For 17 crystals of space group Cmcm, volume per atom, minimum direct gap and formation energy were calculated with PBEsol using VASP 6.6.1. The results are given below. Mean atomic masses are derived from the formulas, not from the calculations. These calculations do not show whether all of these crystals can be made. Some of them exist only on paper.

| crystal | mean atomic mass (u) | volume per atom (Å³) | minimum direct gap (eV) | formation energy (eV/atom) |
|---|---|---|---|---|
| Y3TaO7 | 51 | 12.976 | 3.51 | -3.528 |
| SrZrO3 | 45 | 13.754 | 3.55 | -3.409 |
| Sc2SnO5 | 36 | 13.363 | 3.68 | -2.924 |
| TiSiO4 | 23 | 10.925 | 1.78 | -2.886 |
| TaNbO5 | 51 | 18.789 | 1.27 | -2.689 |
| VInO4 | 38 | 13.601 | 3.09 | -2.121 |
| CsKCl2 | 61 | 34.621 | 4.57 | -1.952 |
| BaCdSO | 74 | 21.038 | 1.61 | -1.654 |
| ZnGe2O5 | 36 | 10.804 | 1.72 | -1.638 |
| LiH2ClO | 12 | 10.723 | 5.50 | -1.436 |
| Cs2PbO3 | 87 | 22.134 | 1.58 | -1.293 |
| CsLuCdTe3 | 134 | 35.576 | 1.38 | -1.017 |
| TlCl | 120 | 29.032 | 2.14 | -0.962 |
| SrCuBiS3 | 76 | 21.900 | 1.61 | -0.950 |
| Mg3VN3 | 24 | 11.793 | 0.51 | -0.930 |
| LiClO4 | 18 | 11.934 | 6.05 | -0.672 |
| NaBH4 | 6 | 9.599 | 6.36 | -0.311 |

Of all entries, CsLuCdTe3 shows the largest volume per atom (35.576 Å³) and NaBH4 the smallest (9.599 Å³). Crystals with a larger volume per atom tend to have a higher mean atomic mass as well.

The tendency does not hold for LiClO4 compared with ZnGe2O5. With volume per atom values of 11.934 Å³ and 10.804 Å³, their mean atomic masses are 18 u and 36 u, so the mean atomic mass of LiClO4 is lower. Mean volume per atom: 30.777 Å³ for the 3 crystals that contain caesium, 15.017 Å³ for the remaining ones.